The effective electron mass and minimum direct gap given here for 6 crystals of space group P6_3mc are results of LDA calculations run in PySCF 2.15.1. All crystal structures had previously been relaxed using PBE+D3(BJ). The mean atomic mass follows from the chemical formula alone.

```
crystal  electron mass (mₑ)  mean atomic mass (u)  minimum direct gap (eV)
MoSeS                  0.53                 68.99                     1.61
MoTeSe                 0.49                100.84                     1.32
CdI2                   0.42                122.07                     2.18
SnS2                   0.34                 60.94                     1.31
BiTeCl                 0.17                124.01                     1.05
In2SeS                 0.08                 85.17                     0.35
```

Of all entries, CdI2 has the largest minimum direct gap (2.18 eV) and In2SeS the smallest minimum direct gap (0.35 eV). As a tendency, the effective electron mass increases with the minimum direct gap. CdI2 has a larger minimum direct gap than MoSeS, 2.18 eV against 1.61 eV. Its effective electron mass is nevertheless smaller, 0.42 mₑ against 0.53 mₑ.